## Computed volume per atom and density for a set of crystals that contain niobium

The table lists 10 crystals that contain niobium with their volume per atom and density, calculated with r2SCAN in VASP 6.6.1.

```
crystal,volume per atom (Å³),density (g/cm³)
TiTaNb4N6 (P3m1),10.833,8.743
TaNbC2 (Cm),11.202,11.039
HfNb3O8 (C222),12.466,6.496
Ba2NbAlO6 (P4/mmm),12.857,6.336
Hf2TiNbO8 (Cm),13.088,6.616
K3Nb3B2O12 (P-62m),13.156,3.847
TiTa3Nb2C3 (Cm),13.784,10.876
Sr3Nb2O8 (R-3m),15.721,4.686
NbPt2Mo (Pm),15.784,15.229
Nb2Re (Fmmm),16.726,12.312
```

The density ranges from 3.847 g/cm³ for K3Nb3B2O12 to 15.229 g/cm³ for NbPt2Mo. The volume per atom does not follow the density in any clear way here. Densities were obtained as the mean atomic mass over the volume per atom. Masses are in u and volumes in Å³, so the ratio was multiplied by 1.6605 to give g/cm³. A clear difference in the volume per atom (11.202 Å³ against 13.784 Å³) is found between TaNbC2 and TiTa3Nb2C3, despite almost equal densities (11.039 g/cm³ against 10.876 g/cm³). Mean density: 5.596 g/cm³ for the 5 crystals that contain oxygen, 11.640 g/cm³ for all others.